# Crystals of space group Pmmn: lattice parameter a, density of states near the Fermi level and density

Below are lattice parameter a, density of states near the Fermi level and density for 11 crystals of space group Pmmn. They come from calculations with rev-vdW-DF2, carried out in VASP. Unlike the other columns, the mean atomic mass is taken from the formula rather than calculated.

| crystal | a (Å) | DOS within 0.2 eV of the Fermi level (states/eV per atom) | mean atomic mass (u) | density (g/cm³) |
|---|---|---|---|---|
| BSbN2 | 2.71 | 0.25 | 40.1 | 5.692 |
| InPN2 | 2.81 | 0.14 | 43.5 | 4.563 |
| ScBN2 | 2.83 | 0.16 | 20.9 | 3.627 |
| TiTaC2 | 3.11 | 0.31 | 63.2 | 9.870 |
| CuTe | 3.21 | 0.36 | 95.6 | 7.000 |
| TiClO | 3.24 | 0.53 | 33.1 | 3.406 |
| FeClO | 3.26 | 1.06 | 35.8 | 3.782 |
| VClO | 3.32 | 0.79 | 34.1 | 3.502 |
| TiBrO | 3.36 | 0.55 | 47.9 | 4.434 |
| NiSBr | 3.37 | 0.58 | 56.9 | 4.750 |
| CoSBr | 3.39 | 0.27 | 57.0 | 4.861 |

The density is highest for TiTaC2, with 9.870 g/cm³, and lowest for TiClO, with 3.406 g/cm³. There is a tendency for density and mean atomic mass to go up together, with some exceptions. Compare BSbN2 and TiBrO: density 5.692 g/cm³ and 4.434 g/cm³, mean atomic mass 40.1 u and 47.9 u. Here the crystal with the higher density has the lower mean atomic mass, against the trend. TiBrO has the heavier atoms, yet it is less dense than BSbN2. The volume per atom settles this: 17.9 Å³ for TiBrO against 11.7 Å³ for BSbN2. Because density is mass per atom over volume per atom, the larger volume is the whole reason. For the 3 entries that contain chlorine, the mean density is 3.563 g/cm³. The remaining entries give 5.600 g/cm³.